## Densities of states near the Fermi level in a set of crystals of space group P-6m2

For 7 crystals of space group P-6m2, the densities of states near the Fermi level were obtained from PBE+D3(BJ) calculations carried out with VASP, and the results are collected in the following table. The crystal structures used in these calculations had previously been relaxed with PBEsol. Unlike the other columns, the mean atomic mass is determined by the formula alone and was not calculated.

```
crystal,mean atomic mass (u),DOS within 0.2 eV of the Fermi level (states/eV per atom)
InAu4,180.5,0.285
CuHg4As3,136.3,0.381
InAg4,109.3,0.248
Cd4CuAs3,92.2,0.316
Zn4CuAs3,68.7,0.280
In2CuSnO6,50.8,0.202
Be4CuAs3,40.5,0.330
```

No clear relation between the density of states near the Fermi level and the mean atomic mass appears in this table. For the 3 crystals that contain indium, the density of states near the Fermi level averages 0.245 states/eV per atom. The other crystals have a mean value of 0.327 states/eV per atom.

Of all the entries, CuHg4As3 shows the highest density of states near the Fermi level (0.381 states/eV per atom) and In2CuSnO6 the lowest (0.202 states/eV per atom). For InAu4 the density of states near the Fermi level is 0.285 states/eV per atom and for Zn4CuAs3 it is 0.280 states/eV per atom, nearly the same value, but the mean atomic mass is 180.5 u for the former and 68.7 u for the latter.